# Table of formation energy, mean nearest-neighbour distance and density for crystals of three elements

Below are the formation energy, mean nearest-neighbour distance and density of 10 crystals of three elements. Each value was computed with PBEsol in VASP 6.6.1.

| crystal | formation energy (eV/atom) | mean nearest-neighbour distance (Å) | density (g/cm³) |
|---|---|---|---|
| Zn3CdAu4 (R-3m) | −0.106 | 2.785 | 13.94 |
| Ba2Pd5Pt5 (Cmmm) | −0.416 | 2.766 | 13.15 |
| MgGeSe3 (R-3) | −0.516 | 2.566 | 4.98 |
| Sc4S3N (Pm-3m) | −1.821 | 2.502 | 3.84 |
| Al5Ni4Cu (P-6m2) | −0.409 | 2.465 | 5.80 |
| NiIrSi4 (R-3m) | −0.507 | 2.373 | 7.10 |
| TaSeN (P2_1/c) | −0.803 | 2.222 | 10.57 |
| TaWN2 (P4/mmm) | −0.497 | 2.163 | 15.87 |
| VCrB2 (C2/m) | −0.738 | 1.969 | 6.09 |
| GaAlN2 (P3m1) | −1.066 | 1.909 | 4.74 |

- As a rule, a higher formation energy goes with a higher density, though not in every case.
- Compare Al5Ni4Cu (formation energy −0.409 eV/atom, density 5.80 g/cm³) with TaSeN (formation energy −0.803 eV/atom, density 10.57 g/cm³). The formation energy is higher for Al5Ni4Cu, but the density is lower, contrary to the tendency.
- Compare Ba2Pd5Pt5 and Al5Ni4Cu. Their formation energies, −0.416 eV/atom and −0.409 eV/atom, are close, while their densities, 13.15 g/cm³ and 5.80 g/cm³, differ markedly.